The table lists the Debye temperature and shear modulus of 12 crystals that contain tungsten, calculated with EAM in LAMMPS 22 Jul 2025.

```json
[
  {"crystal": "ReW3", "structure": "Immm", "elastic Debye temperature (K)": 391, "shear modulus (GPa)": 171.47},
  {"crystal": "TaW7", "structure": "P2/m", "elastic Debye temperature (K)": 363, "shear modulus (GPa)": 144.66},
  {"crystal": "CoW7", "structure": "C2/m", "elastic Debye temperature (K)": 366, "shear modulus (GPa)": 136.30},
  {"crystal": "TaW3", "structure": "Cmmm", "elastic Debye temperature (K)": 344, "shear modulus (GPa)": 128.21},
  {"crystal": "TiW4", "structure": "C2/m", "elastic Debye temperature (K)": 365, "shear modulus (GPa)": 124.27},
  {"crystal": "TaWMo4", "structure": "Cmme", "elastic Debye temperature (K)": 397, "shear modulus (GPa)": 117.05},
  {"crystal": "TaPt2W5", "structure": "P-4m2", "elastic Debye temperature (K)": 327, "shear modulus (GPa)": 116.75},
  {"crystal": "AlW2Mo3", "structure": "Pm", "elastic Debye temperature (K)": 380, "shear modulus (GPa)": 97.22},
  {"crystal": "Ta3AgW4", "structure": "Pm", "elastic Debye temperature (K)": 308, "shear modulus (GPa)": 95.67},
  {"crystal": "Ta5Pt2W", "structure": "P-4m2", "elastic Debye temperature (K)": 247, "shear modulus (GPa)": 63.97},
  {"crystal": "Ta4Co2WMo", "structure": "P4/nmm", "elastic Debye temperature (K)": 251, "shear modulus (GPa)": 51.74},
  {"crystal": "PtW2", "structure": "fluorite", "elastic Debye temperature (K)": 177, "shear modulus (GPa)": 31.78}
]
```

Debye temperature and shear modulus tend to rise together: a higher Debye temperature mostly means a higher shear modulus. TaWMo4 and TaW7 run against the tendency. TaWMo4 has the higher Debye temperature, 397 K against 363 K, yet the lower shear modulus, 117.05 GPa against 144.66 GPa. ReW3 has the highest shear modulus in the table (171.47 GPa), PtW2 the lowest shear modulus (31.78 GPa). Mean shear modulus: 70.83 GPa for the 3 crystals that contain platinum, 118.51 GPa for the rest.